This table holds the calculated mean nearest-neighbour distance and Debye temperature of 8 crystals that contain indium. The calculations were done in VASP at the PBEsol level.

| crystal | mean nearest-neighbour distance (Å) | elastic Debye temperature (K) |
|---|---|---|
| Y2AlInN4 (P-4m2) | 2.1149 | 392.01 |
| RbHf2InO6 (P4/mmm) | 2.1477 | 438.38 |
| YScInN3 (Pmmm) | 2.2956 | 601.07 |
| Al2GaInSe6 (P1) | 2.3966 | 224.19 |
| GaIn3P4 (P-4m2) | 2.4816 | 319.14 |
| AlIn2SbP2 (Imm2) | 2.5275 | 286.87 |
| GaIn3Sb2P2 (R3m) | 2.5687 | 245.95 |
| InTlAg2I4 (I422) | 3.0040 | 121.90 |

- On the whole, a larger mean nearest-neighbour distance tends to come with a lower Debye temperature.
- YScInN3 and Y2AlInN4 go against this tendency. With a mean nearest-neighbour distance of 2.2956 Å, YScInN3 is above Y2AlInN4 (2.1149 Å), while the Debye temperature of YScInN3, 601.07 K, is higher than that of Y2AlInN4, 392.01 K.
- Looking at the mean nearest-neighbour distance column, the values range from 2.1149 Å for Y2AlInN4 up to 3.0040 Å for InTlAg2I4.